Surface energy and mean nearest-neighbour distance across films that contain barium

This table holds calculated values of surface energy and mean nearest-neighbour distance for 12 films that contain barium. The calculations used PET-MAD-S 1.6 and were run in UPET 0.3.1.

```json
[
  {"crystal": "Ba2AgSb(110)", "crystal structure": "Heusler", "film": "8.9 Å", "surface energy (J/m²)": 0.50, "mean nearest-neighbour distance (Å)": 3.55},
  {"crystal": "BaTe(110)", "crystal structure": "rock salt", "film": "4.9 Å", "surface energy (J/m²)": 0.49, "mean nearest-neighbour distance (Å)": 3.32},
  {"crystal": "BaMg2(10-10)", "crystal structure": "P6_3/mmc", "film": "5.7 Å", "surface energy (J/m²)": 0.47, "mean nearest-neighbour distance (Å)": 3.27},
  {"crystal": "BaCl2(111)", "crystal structure": "fluorite", "film": "12.8 Å", "surface energy (J/m²)": 0.23, "mean nearest-neighbour distance (Å)": 3.16},
  {"crystal": "Ba3Ge2(100)", "crystal structure": "P4_32_12", "film": "12.5 Å", "surface energy (J/m²)": 0.61, "mean nearest-neighbour distance (Å)": 3.04},
  {"crystal": "Ba2SrS3(100)", "crystal structure": "Immm", "film": "11.0 Å", "surface energy (J/m²)": 0.81, "mean nearest-neighbour distance (Å)": 3.02},
  {"crystal": "Ba3BiN(10-10)", "crystal structure": "P6_3/mmc", "film": "13.5 Å", "surface energy (J/m²)": 0.42, "mean nearest-neighbour distance (Å)": 2.88},
  {"crystal": "Ba2Ag2BiP(11-20)", "crystal structure": "P-6m2", "film": "9.4 Å", "surface energy (J/m²)": 0.65, "mean nearest-neighbour distance (Å)": 2.83},
  {"crystal": "BaAlSi(11-20)", "crystal structure": "P-6m2", "film": "6.4 Å", "surface energy (J/m²)": 0.90, "mean nearest-neighbour distance (Å)": 2.79},
  {"crystal": "Ba2ZrS4(100)", "crystal structure": "I4/mmm", "film": "9.9 Å", "surface energy (J/m²)": 0.51, "mean nearest-neighbour distance (Å)": 2.67},
  {"crystal": "BaRh2As2(101)", "crystal structure": "I4/mmm", "film": "11.5 Å", "surface energy (J/m²)": 0.91, "mean nearest-neighbour distance (Å)": 2.60},
  {"crystal": "BaSiN2(001)", "crystal structure": "Cmce", "film": "11.5 Å", "surface energy (J/m²)": 1.45, "mean nearest-neighbour distance (Å)": 1.95}
]
```

Of all entries, Ba2AgSb(110) has the largest mean nearest-neighbour distance, 3.55 Å, and BaSiN2(001) the smallest, 1.95 Å. In most pairs of crystals, the one with the larger mean nearest-neighbour distance has the lower surface energy. Compare Ba2AgSb(110) and BaCl2(111): the mean nearest-neighbour distance is 3.55 Å for Ba2AgSb(110) and 3.16 Å for BaCl2(111), while the surface energy is 0.50 J/m² and 0.23 J/m². Against the tendency, the surface energy of Ba2AgSb(110) is higher.